The table holds calculated elastic constant C44 and Debye temperature. It covers 13 crystals with the hcp structure. The method is PBEsol, and the program is VASP.

| crystal | C44 (GPa) | elastic Debye temperature (K) |
|---|---|---|
| Ru | 206.0 | 578 |
| Fe | 185.6 | 715 |
| Be | 168.2 | 1480 |
| Tc | 147.4 | 502 |
| Co | 110.5 | 544 |
| Ir | 107.6 | 368 |
| Ni | 65.1 | 471 |
| Hf | 51.9 | 241 |
| Sc | 32.4 | 380 |
| Zr | 22.6 | 257 |
| La | 8.9 | 143 |
| K | 1.1 | 98 |
| Rb | 0.9 | 50 |

The Debye temperature ranges from 50 K for Rb to 1480 K for Be. Crystals with a higher Debye temperature mostly have a higher elastic constant C44 as well. Be and Ru are one exception to this. The Debye temperature of Be is higher (1480 K against 578 K). Its elastic constant C44 is lower (168.2 GPa against 206.0 GPa).